### Calculated lattice parameter a and density of crystals of space group I4/m that contain nitrogen

We calculate the lattice parameter a and density of 11 crystals of space group I4/m that contain nitrogen with PBE in VASP 6.6.1, and the table below gives the results. The formula alone gives the mean atomic mass, so this column is not a calculated result.

| crystal | mean atomic mass (u) | a (Å) | density (g/cm³) |
|---|---|---|---|
| Li6Br3N | 29.54 | 6.354 | 2.724 |
| Li6I3N | 43.63 | 6.734 | 3.342 |
| ZrTi4N5 | 35.27 | 6.841 | 5.759 |
| Ti4NbN5 | 35.44 | 6.775 | 5.975 |
| Sb4N5 | 61.90 | 7.720 | 6.693 |
| Nb4CN4 | 48.85 | 7.027 | 6.974 |
| Nb4N5 | 49.07 | 6.885 | 7.204 |
| Zr4HfN5 | 61.34 | 7.248 | 8.456 |
| HfNb4N5 | 62.01 | 7.097 | 9.328 |
| ScHf4N5 | 82.90 | 7.164 | 11.867 |
| Ta4N5 | 88.20 | 6.892 | 12.922 |

Crystals with a larger lattice parameter a mostly have a higher mean atomic mass as well. Zr4HfN5 and Ta4N5 go against this tendency: Zr4HfN5 has the larger lattice parameter a (7.248 Å against 6.892 Å), yet its mean atomic mass is lower, 61.34 u against 88.20 u.